# Table of formation energy and mean nearest-neighbour distance for crystals of space group I4/mmm

Here you find 10 crystals of space group I4/mmm. For each of them, the formation energy and mean nearest-neighbour distance were calculated with PET-MAD-S 1.6 in UPET 0.3.1, and the table shows the results.

<table>
<tr><th>crystal</th><th>formation energy (eV/atom)</th><th>mean nearest-neighbour distance (Å)</th></tr>
<tr><td>MoGe2</td><td>-0.0946</td><td>2.668</td></tr>
<tr><td>Ta2Ru</td><td>-0.3234</td><td>2.767</td></tr>
<tr><td>Sc3Pb</td><td>-0.3567</td><td>3.094</td></tr>
<tr><td>LaAl4</td><td>-0.4242</td><td>2.739</td></tr>
<tr><td>TaPd3</td><td>-0.4737</td><td>2.755</td></tr>
<tr><td>ThCu2Ge2</td><td>-0.5207</td><td>2.580</td></tr>
<tr><td>Sr2ZnAs2</td><td>-1.0637</td><td>2.605</td></tr>
<tr><td>Y2Sc2BN5</td><td>-1.3749</td><td>1.939</td></tr>
<tr><td>Cd3Br4F2</td><td>-1.4422</td><td>2.422</td></tr>
<tr><td>Cs2InAgCl2F4</td><td>-2.2875</td><td>2.441</td></tr>
</table>

If you compare the mean nearest-neighbour distance and the formation energy column, you will see that a larger mean nearest-neighbour distance mostly goes with a higher formation energy. Sc3Pb and MoGe2 go against this tendency. The mean nearest-neighbour distance is 3.094 Å for Sc3Pb and 2.668 Å for MoGe2, so it is larger for Sc3Pb, but the formation energy of Sc3Pb is lower: -0.3567 eV/atom compared with -0.0946 eV/atom. Of all crystals in the table, Sc3Pb has the largest mean nearest-neighbour distance (3.094 Å), and Y2Sc2BN5 has the smallest mean nearest-neighbour distance (1.939 Å).